## Mean nearest-neighbour distance, band gap, minimum optical phonon frequency and maximum zone-centre phonon frequency without LO shift for crystals of space group R3m

The table below gives the mean nearest-neighbour distance, band gap, minimum optical phonon frequency and maximum zone-centre phonon frequency without LO shift of 7 crystals of space group R3m, which I calculated with optB86b-vdW in VASP 6.6.1.

```
crystal  mean nearest-neighbour distance (Å)  band gap (eV)  min. optical phonon at Γ (cm⁻¹)  max. phonon at Γ, no LO shift (cm⁻¹)
ZnHgSe2                               2.5223            0.0                               27                                   203
GeS                                   2.5585            0.4                              111                                   188
Si3Ge                                 2.3725            0.6                               92                                   488
Al2CS                                 2.0393            0.9                              146                                   724
Al2TeSe                               2.5649            0.9                               55                                   437
WS2                                   2.4152            1.0                              293                                   428
BN                                    1.4505            4.1                              737                                  1341
```

Where the band gap is larger, the minimum optical phonon frequency tends to be higher too. Al2TeSe and GeS go against this: Al2TeSe has the larger band gap of the two (0.9 eV against 0.4 eV), yet its minimum optical phonon frequency is lower (55 cm⁻¹ against 111 cm⁻¹). The band gap ranges from 0.0 eV for ZnHgSe2 to 4.1 eV for BN.